Crystals of space group P3m1: minimum optical phonon frequency and formation energy

The minimum optical phonon frequency and formation energy of 19 crystals of space group P3m1 were computed with r2SCAN in the unnamed code. The table collects the results.

| crystal | min. optical phonon at Γ (cm⁻¹) | formation energy (eV/atom) |
|---|---|---|
| MgZn3O4 | 74.22 | -1.940 |
| LiCuBrCl | 37.89 | -1.187 |
| TiNb2MoN4 | 132.38 | -1.127 |
| ZnCuO2 | 79.17 | -1.042 |
| MgCdTe2 | 34.71 | -0.811 |
| HfWN | 104.69 | -0.720 |
| ZnHgSeS | 14.73 | -0.548 |
| AlInBN3 | 102.21 | -0.483 |
| MgGeAsN | 131.18 | -0.439 |
| Ga3InAs2P2 | 43.24 | -0.414 |
| In6SbP5 | 27.72 | -0.313 |
| Ga6AsPN4 | 50.34 | -0.309 |
| AlIn5As2P4 | 30.07 | -0.240 |
| Hg6Te3Se2S | 13.12 | -0.192 |
| Hg3Te2S | 14.73 | -0.172 |
| NbSi3C4 | 80.73 | -0.113 |
| InAgAuSb | 65.23 | -0.100 |
| MgGeBiN | 91.25 | -0.078 |
| GaIn3AsN3 | 35.67 | 0.014 |

The formation energy is highest for GaIn3AsN3 and lowest for MgZn3O4. Across the table, the formation energy does not predict the minimum optical phonon frequency in any clear way. The mean formation energy is -1.177 eV/atom over the 3 crystals that contain zinc and -0.418 eV/atom over the remaining ones.